**Mean nearest-neighbour distance and elastic constant C12 across crystals of the Cu3Au type**

This page collects the calculated mean nearest-neighbour distance and elastic constant C12 of 13 crystals of the Cu3Au type, obtained with PBEsol in GPAW.

| crystal | mean nearest-neighbour distance (Å) | C12 (GPa) |
|---|---|---|
| LiIn3 | 3.16 | 32.0 |
| Mg3Hg | 3.08 | 38.5 |
| CeSn3 | 3.28 | 53.4 |
| ZrAl3 | 2.88 | 69.8 |
| TaCd3 | 2.98 | 93.7 |
| Ag3As | 2.89 | 99.6 |
| LiAu3 | 2.83 | 113.5 |
| LuPd3 | 2.84 | 128.1 |
| ZrNi3 | 2.61 | 149.3 |
| Ni3Si | 2.45 | 184.6 |
| Ni3Pt | 2.55 | 194.5 |
| CdPt3 | 2.81 | 197.3 |
| FePt3 | 2.73 | 209.4 |

- Mean nearest-neighbour distance and elastic constant C12 mostly run opposite: a larger mean nearest-neighbour distance usually comes with a lower elastic constant C12.
- FePt3 goes against this: its mean nearest-neighbour distance is larger than that of Ni3Si (2.73 Å against 2.45 Å), yet its elastic constant C12 is higher (209.4 GPa against 184.6 GPa).
- Similar mean nearest-neighbour distance does not mean similar elastic constant C12: LiAu3 and CdPt3 have 2.83 Å and 2.81 Å, but 113.5 GPa and 197.3 GPa.
- CeSn3 has the largest mean nearest-neighbour distance in the table, 3.28 Å, and Ni3Si the smallest mean nearest-neighbour distance, 2.45 Å.